**Films that contain aluminium and their computed density of states near the Fermi level and work function**

This table covers 11 films that contain aluminium. The columns give density of states near the Fermi level and work function, calculated with LDA using CP2K 2026.2. Before these calculations, the structures had been relaxed with PBEsol.

```
crystal            crystal structure                    film  DOS within 0.2 eV of the Fermi level (states/eV per atom)  work function (eV)
La5Al3In2Ge5(110)                  –  8 Å, In at the surface                                                      0.494                3.87
MgAl3In2(010)                      –  7 Å, In at the surface                                                      0.421                4.02
AlInSbAs(11-20)                  R3m                   7.8 Å                                                      0.274                4.17
Al4Co3(010)                       Cm                   5.4 Å                                                      1.150                4.17
Mn2ZnAl(110)                  P4/mmm                   5.7 Å                                                      0.816                4.42
Al2Ni(100)                      C2/m                  18.9 Å                                                      0.416                4.46
Al3Cu2(101)                   I4/mmm                   5.4 Å                                                      0.480                4.49
Al2Cu(110)              antifluorite                  10.1 Å                                                      0.330                4.64
MnAl(110)                     P4/mmm                   7.7 Å                                                      0.897                4.67
Cr4AlSi(110)                       –  8 Å, Si at the surface                                                      0.847                4.77
Al3InAs4(100)                 I4/mmm                  10.7 Å                                                      0.492                4.86
```

Knowing the density of states near the Fermi level of a crystal here says little about its work function. The density of states near the Fermi level hardly separates La5Al3In2Ge5(110) (0.494 states/eV per atom) from Al3InAs4(100) (0.492 states/eV per atom). The work function does, at 3.87 eV and 4.86 eV.